# A look at the work function, surface energy, mean nearest-neighbour distance and band gap of films that contain sodium

Using the unnamed code and PBE, I worked out the work function, surface energy, mean nearest-neighbour distance and band gap of 9 films that contain sodium. The results are gathered in the table.

```
crystal          crystal structure    film  work function (eV)  surface energy (J/m²)  mean nearest-neighbour distance (Å)  band gap (eV)
NaTl(001)                    Fd-3m   9.6 Å               2.886                    0.4                               3.3294            0.0
NaBi(101)                   P4/mmm  11.3 Å               3.482                    0.3                               3.2950            0.0
Na2CdPb(110)                 F-43m   8.0 Å               3.171                    0.4                               3.1704            0.0
NaHg2(10-10)                P6/mmm  13.4 Å               3.792                    0.4                               3.1442            0.0
Na6ZnSn2(010)                 C2/m   8.2 Å               3.141                    0.4                               2.9530            0.0
Na2CdSi(110)                 F-43m   7.4 Å               2.598                    0.4                               2.9263            0.0
Na2Au2GePb(010)                 Cm   9.3 Å               3.674                    0.5                               2.7629            0.0
NaCu4Sb2(11-20)               R-3m  10.7 Å               4.162                    0.6                               2.6350            0.0
Na2LiRh3O6(010)               C2/m   4.7 Å               3.567                    1.6                               2.0776            0.0
```

NaTl(001) has the largest mean nearest-neighbour distance here (3.3294 Å), while Na2LiRh3O6(010) sits at the other end with 2.0776 Å. Crystals with a higher surface energy mostly turn out to have a smaller mean nearest-neighbour distance. The tendency does not hold for NaTl(001) compared with NaBi(101). Although the surface energy of NaTl(001) is higher (0.4 J/m² against 0.3 J/m²), its mean nearest-neighbour distance, 3.3294 Å, is larger than the 3.2950 Å of NaBi(101).